## Calculated minimum optical phonon frequency and volume per atom of crystals of space group R3m

Using UPET, we computed the minimum optical phonon frequency and volume per atom of 10 crystals of space group R3m at the PET-OMat-S level. The results are listed in the table.

| crystal | min. optical phonon at Γ (cm⁻¹) | volume per atom (Å³) |
|---|---|---|
| MgCd4Te4Se | 19.93 | 34.650 |
| SnPbTeSe | 30.02 | 31.591 |
| Ga5SbAs4 | 38.10 | 25.043 |
| GeS | 138.42 | 21.120 |
| Si7Ge | 78.87 | 20.767 |
| Cr2Pt2SnSb | 53.37 | 19.934 |
| Li4In2CoCu | 67.43 | 15.302 |
| TiCoRu3Si10 | 59.35 | 15.017 |
| Co2RhRu2 | 82.04 | 12.783 |
| ZrTiVC2 | 142.17 | 12.608 |

- A larger volume per atom is, for most of the crystals, accompanied by a lower minimum optical phonon frequency.
- This trend is not without exceptions. GeS has a larger volume per atom than TiCoRu3Si10 (21.120 Å³ against 15.017 Å³), yet its minimum optical phonon frequency is higher (138.42 cm⁻¹ against 59.35 cm⁻¹).
- The 3 crystals that contain cobalt have a mean volume per atom of 14.367 Å³, compared with 23.673 Å³ for the remaining crystals.

Not every crystal treated here is necessarily one that can be made, since calculations of this kind do not show this, and some exist only on paper.